Results for crystals of space group P3m1 that contain chlorine: mean nearest-neighbour distance, formation energy and density

For 8 crystals of space group P3m1 that contain chlorine, the table gives the mean nearest-neighbour distance, formation energy and density as calculated with PBE+D3(BJ). The calculations were run in GPAW. No calculation is involved in the mean atomic mass, which is obtained from the formula.

```
crystal	mean atomic mass (u)	mean nearest-neighbour distance (Å)	formation energy (eV/atom)	density (g/cm³)
AgSbI2Cl2	92.39	2.874	-0.4576	5.32
CuSbI2Cl2	85.00	2.804	-0.3965	5.07
AuSbI2Cl2	107.24	2.878	-0.3267	6.05
NbBi2SbCl2	117.25	2.866	-0.3180	8.03
CuBiAsCl	95.72	2.448	-0.1858	5.94
CuBiSbCl	107.43	2.562	-0.1317	6.06
AuBiSbCl	140.79	2.659	0.0019	9.26
Cu2SbCl	71.08	2.392	0.0113	5.38
```

The largest mean nearest-neighbour distance in the table belongs to AuSbI2Cl2 (2.878 Å), and the smallest to Cu2SbCl (2.392 Å). Across most of the table, the crystals with a higher formation energy are the ones with a smaller mean nearest-neighbour distance. CuBiAsCl and AuBiSbCl are one counterexample. The formation energy of AuBiSbCl (0.0019 eV/atom) is higher than that of CuBiAsCl (-0.1858 eV/atom), but the mean nearest-neighbour distance of AuBiSbCl (2.659 Å) is larger than that of CuBiAsCl (2.448 Å).